### Results for crystals of space group P-3m1: volume per atom and density

Using VASP with SCAN, we computed the volume per atom and density of 17 crystals of space group P-3m1. The table gives the values. Unlike the other columns, the mean atomic mass followed directly from the formula.

| crystal | mean atomic mass (u) | volume per atom (Å³) | density (g/cm³) |
|---|---|---|---|
| Au3Pd4Sn2 | 139.33 | 19.78 | 11.698 |
| CsAu3S2 | 131.32 | 29.33 | 7.435 |
| Al3Pt2 | 94.22 | 15.58 | 10.042 |
| Al2GaInO6 | 33.45 | 10.14 | 5.479 |
| Sr2CaSe3 | 75.37 | 29.15 | 4.294 |
| Hf5NbN6 | 89.12 | 11.24 | 13.166 |
| Si3Sn | 50.74 | 23.40 | 3.601 |
| CsFeMo2O8 | 42.39 | 18.65 | 3.774 |
| BaHfSb2O8 | 57.28 | 17.63 | 5.394 |
| Li2AlRhO4 | 25.97 | 10.65 | 4.050 |
| CsInMo2O8 | 47.30 | 19.92 | 3.943 |
| IrRu | 146.64 | 13.49 | 18.053 |
| CsAu3Te2 | 163.17 | 34.99 | 7.744 |
| Ca2MgNi3H9 | 19.31 | 8.08 | 3.970 |
| CsAu3Se2 | 146.96 | 30.73 | 7.940 |
| Ni2RuSi6 | 43.00 | 13.50 | 5.289 |
| Li2InRhO4 | 36.95 | 12.52 | 4.902 |

There was a general trend in the table for the mean atomic mass to be higher when the volume per atom was larger. Si3Sn and IrRu went against the tendency. The volume per atom was larger for Si3Sn (23.40 Å³) than for IrRu (13.49 Å³), while the mean atomic mass of Si3Sn (50.74 u) was lower than that of IrRu (146.64 u). CsAu3Te2 came out with the largest volume per atom, 34.99 Å³, while Ca2MgNi3H9 had the smallest volume per atom, 8.08 Å³. Averaged over the 4 crystals that contain gold, the volume per atom was 28.71 Å³. For the remaining crystals the mean was 15.69 Å³.